Calculated values of distance to the site's neighbours and change in volume per atom for lead-doped crystals that contain oxygen

Using SevenNet, we computed the distance to the site's neighbours and change in volume per atom of 9 lead-doped crystals that contain oxygen at the SevenNet-0 level. The results are listed in the table.

```
crystal     crystal structure                      defect  mean distance to neighbours (Å)  change in volume (%)
SrTiO3       cubic perovskite  Pb-doped, cell of 40 atoms                           2.8199                   0.2
Cs4AgAu3O4               Fmm2  Pb-doped, cell of 36 atoms                           2.1962                   0.8
AlInCu2O4                R-3m  Pb-doped, cell of 32 atoms                           2.2832                   1.7
In2O3                    R-3c  Pb-doped, cell of 30 atoms                           2.3352                   1.9
Cu5Ag3O4                 P2/m  Pb-doped, cell of 24 atoms                           2.4590                   2.1
NaMnO2                   P2/c  Pb-doped, cell of 32 atoms                           2.4972                   3.1
Al2O3                     R3m  Pb-doped, cell of 35 atoms                           2.2536                   4.3
LaYAl2O6                 Imm2  Pb-doped, cell of 40 atoms                           2.1737                   5.3
Li2TaNbO6                  R3  Pb-doped, cell of 40 atoms                           2.5304                   5.5
```

Of all entries, the distance to the site's neighbours is largest for Pb-doped SrTiO3, at 2.8199 Å, and smallest for Pb-doped LaYAl2O6, at 2.1737 Å. We find no evident connection between the change in volume per atom and the distance to the site's neighbours for this set of crystals. For the 3 crystals that contain aluminium, we obtain a mean distance to the site's neighbours of 2.2368 Å, while the rest average 2.4730 Å.